## Calculated volume per atom and density of crystals that contain chlorine

This table covers 15 crystals that contain chlorine. Their volume per atom and density were calculated with LDA using VASP. The mean atomic mass is not a calculated result. It follows from the chemical formula.

| crystal | volume per atom (Å³) | density (g/cm³) | mean atomic mass (u) |
|---|---|---|---|
| KCl (zinc blende) | 39.14 | 1.58 | 37.3 |
| RbK2YCl6 (Fm-3m) | 33.54 | 2.30 | 46.5 |
| KCl (rock salt) | 28.15 | 2.20 | 37.3 |
| NaCl (zinc blende) | 27.40 | 1.77 | 29.2 |
| Na2Cl (R-3m) | 26.53 | 1.70 | 27.1 |
| TlCl (CsCl type) | 25.25 | 7.89 | 119.9 |
| ZrCl4 (P2/c) | 25.20 | 3.07 | 46.6 |
| SrAl2Cl2 (P-3m1) | 24.39 | 2.89 | 42.5 |
| AgCl (zinc blende) | 24.09 | 4.94 | 71.7 |
| K2TaCl6 (Fm-3m) | 23.80 | 3.66 | 52.4 |
| LiCl (wurtzite) | 18.82 | 1.87 | 21.2 |
| NaLiCl2 (R-3m) | 17.79 | 2.35 | 25.2 |
| CuCl (wurtzite) | 17.70 | 4.64 | 49.5 |
| WCl2 (R-3m) | 17.46 | 8.08 | 84.9 |
| ScClO (P4/nmm) | 14.99 | 3.56 | 32.1 |

The density and the mean atomic mass mostly rise together in this table. Against the trend, NaLiCl2 combines a higher density than KCl (zinc blende) (2.35 g/cm³ versus 1.58 g/cm³) with a lower mean atomic mass (25.2 u versus 37.3 u). The lower density of KCl (zinc blende) compared with NaLiCl2, despite its heavier atoms, comes from the volume per atom, which is 39.14 Å³ for KCl (zinc blende) and 17.79 Å³ for NaLiCl2. Since density is the mean atomic mass divided by this volume, the volume difference decides the result. Likewise, ScClO has a higher density than RbK2YCl6 (3.56 g/cm³ compared with 2.30 g/cm³), while its mean atomic mass is lower, at 32.1 u against 46.5 u. That RbK2YCl6 is less dense than ScClO while having heavier atoms follows from the volumes. Each atom of RbK2YCl6 takes up 33.54 Å³, each atom of ScClO 14.99 Å³, and density is the mean atomic mass divided by this volume. Of the crystals listed, WCl2 has the highest density, 8.08 g/cm³, and KCl (zinc blende) the lowest, 1.58 g/cm³. The 3 crystals that contain sodium have a mean density of 1.94 g/cm³. The others average 3.89 g/cm³.